### Mean nearest-neighbour distance and net spin moment per atom of crystals that contain silicon

The mean nearest-neighbour distance and net spin moment per atom listed here for 10 crystals that contain silicon are calculated values (PBEsol, VASP 6.6.1). The mean atomic mass follows directly from each formula and is not an output of the calculations.

| crystal | structure | mean nearest-neighbour distance (Å) | mean atomic mass (u) | net moment per atom (μB) |
|---|---|---|---|---|
| NbCrSi3C5 | P3m1 | 1.906 | 28.9 | 0.14 |
| MnGa2Si | Heusler | 2.705 | 55.6 | 0.83 |
| ZrVW2Si4 | Pm | 2.504 | 77.8 | 0.06 |
| V2NiPt5Si8 | Pm | 2.393 | 85.0 | 0.06 |
| FeSi2 | I4/mcm | 2.384 | 37.3 | 0.00 |
| TiCo6Si3Ge3 | P6mm | 2.357 | 54.1 | 0.02 |
| CuSiO3 | R3c | 1.815 | 27.9 | 0.20 |
| CeAu2Si2 | I4/mmm | 2.584 | 118.0 | 0.12 |
| Ta3Co3SiGe2 | P-62m | 2.437 | 99.2 | 0.12 |
| Cu2SiO4 | spinel | 1.784 | 31.3 | 0.29 |

MnGa2Si has the largest mean nearest-neighbour distance in the table (2.705 Å), and Cu2SiO4 has the smallest mean nearest-neighbour distance (1.784 Å). On the whole, the mean nearest-neighbour distance is larger for crystals whose mean atomic mass is higher. An exception: Ta3Co3SiGe2 has a higher mean atomic mass than MnGa2Si (99.2 u against 55.6 u), yet its mean nearest-neighbour distance is smaller (2.437 Å against 2.705 Å). Whether each of these crystals can actually be made is not settled by such calculations, and some are purely hypothetical.